Scope: 16 crystals that contain cobalt. Quantities: longitudinal speed of sound and net spin moment per atom. All were calculated with PBE in GPAW.

| crystal | structure | longitudinal speed of sound (km/s) | net moment per atom (μB) |
|---|---|---|---|
| FeCo3 | Cu3Au type | 6.1 | 1.9 |
| MnCo2Si | Heusler | 7.0 | 1.2 |
| Co3Ag | Cu3Au type | 5.4 | 1.3 |
| Al2CoPt | Heusler | 5.4 | 0.3 |
| Co3Ru | Cu3Au type | 6.1 | 0.9 |
| Al2CoNi | Heusler | 6.7 | 0.2 |
| CoCu | P4/mmm | 5.3 | 0.9 |
| Co3PbC | Pm-3m | 5.1 | 0.5 |
| CoRu2Sn | Heusler | 5.2 | 0.8 |
| Co3Pd | Cu3Au type | 5.8 | 1.4 |
| AlCo | CsCl type | 7.3 | 0.0 |
| Ta2CoMo | Heusler | 5.0 | 0.2 |
| MgFeCo2 | Heusler | 5.9 | 1.2 |
| CoPd3 | Cu3Au type | 4.9 | 0.8 |
| CoF2 | P4_2/mnm | 5.8 | 0.0 |
| FeCo | CsCl type | 6.3 | 2.3 |

The longitudinal speed of sound ranges from 4.9 km/s for CoPd3 to 7.3 km/s for AlCo. Knowing the net spin moment per atom of a crystal in this table does not help predict its longitudinal speed of sound.